### Computed ionisation energy, band gap and mean nearest-neighbour distance across films with (110) faces that contain selenium

Table of ionisation energy, band gap and mean nearest-neighbour distance, calculated with PBEsol in GPAW 26.7.0, covering 12 films with (110) faces that contain selenium.

| crystal | crystal structure | film | ionisation energy (eV) | band gap (eV) | mean nearest-neighbour distance (Å) |
|---|---|---|---|---|---|
| CaSe(110) | rock salt | 10.4 Å | 4.272 | 1.62 | 2.8747 |
| Pb3SeS2(110) | I4/mmm | 12.0 Å | 4.385 | 0.97 | 2.7597 |
| GeSnTeSe(110) | P4mm | 8.9 Å | 4.473 | 0.45 | 2.7070 |
| Na2Se3(110) | Cmc2_1 | 5.8 Å | 4.602 | 1.35 | 2.6141 |
| InCuSe2(110) | I-42d | 10.2 Å | 5.018 | 0.54 | 2.4162 |
| LiAsSe2(110) | C2/m | 16.3 Å | 5.032 | 0.25 | 2.4688 |
| CsYHgSe3(110) | Cmcm | 8.1 Å | 5.269 | 2.20 | 2.7781 |
| ZnSe(110) | – | 10 Å, Se at the surface | 5.658 | 1.79 | 2.4015 |
| Zn5Se3S2(110) | – | 10 Å, S at the surface | 5.753 | 1.76 | 2.3441 |
| Sn2SeS3(110) | Imm2 | 15.7 Å | 5.867 | 0.52 | 2.5616 |
| HfTiSe4(110) | I4_1/amd | 9.3 Å | 5.956 | 0.76 | 2.4324 |
| BeSe(110) | zinc blende | 9.1 Å | 5.969 | 2.04 | 2.1863 |

BeSe(110) has the highest ionisation energy, at 5.969 eV. CaSe(110) has the lowest, at 4.272 eV. Most crystals with a higher ionisation energy have a smaller mean nearest-neighbour distance, but the trend is not strict. CsYHgSe3(110) goes against this: its ionisation energy is higher than that of Na2Se3(110) (5.269 eV against 4.602 eV), yet its mean nearest-neighbour distance of 2.7781 Å is larger than the 2.6141 Å of Na2Se3(110). The same happens with Sn2SeS3(110) against InCuSe2(110). Sn2SeS3(110) shows the higher ionisation energy, 5.867 eV to 5.018 eV, while its mean nearest-neighbour distance of 2.5616 Å is larger than the 2.4162 Å of InCuSe2(110).